Films that contain oxygen: ionisation energy, electron affinity and band gap

Below are the ionisation energy, electron affinity and band gap for 11 films that contain oxygen, calculated with RPBE as implemented in GPAW. The crystal structures were relaxed beforehand with PBE.

| crystal | crystal structure | film | ionisation energy (eV) | electron affinity (eV) | band gap (eV) |
|---|---|---|---|---|---|
| HfO2(010) | P2_1/c | 5.2 Å | 3.756 | 1.939 | 1.8 |
| LaLuO3(11-20) | – | 8 Å, La at the surface | 3.940 | 1.334 | 2.6 |
| NaAgO(110) | half-Heusler | 4.0 Å | 4.586 | 3.844 | 0.7 |
| MgTi2O5(001) | Cmcm | 5.1 Å | 5.892 | 3.229 | 2.7 |
| HfTiO4(001) | P2/c | 10.2 Å | 5.913 | 3.643 | 2.3 |
| ZnSnO3(100) | C2/m | 12.6 Å | 6.000 | 5.302 | 0.7 |
| SiO2(010) | Cc | 13.2 Å | 6.068 | 4.326 | 1.7 |
| In2O3(0001) | R-3c | 7.4 Å | 6.554 | 4.929 | 1.6 |
| ZrTiO4(110) | Pmc2_1 | 10.8 Å | 7.139 | 4.156 | 3.0 |
| ZrSiO4(001) | I4_1/a | 10.6 Å | 7.248 | 3.467 | 3.8 |
| TeO3(100) | Pnma | 10.6 Å | 8.315 | 7.905 | 0.4 |

Of all the entries, TeO3(100) shows the highest ionisation energy (8.315 eV) and HfO2(010) the lowest (3.756 eV). There is a general tendency for the ionisation energy to be higher where the electron affinity is larger, with some exceptions. The trend breaks for ZnSnO3(100) relative to ZrSiO4(001), where a larger electron affinity (5.302 eV rather than 3.467 eV) comes with an ionisation energy that is lower, namely 6.000 eV rather than 7.248 eV.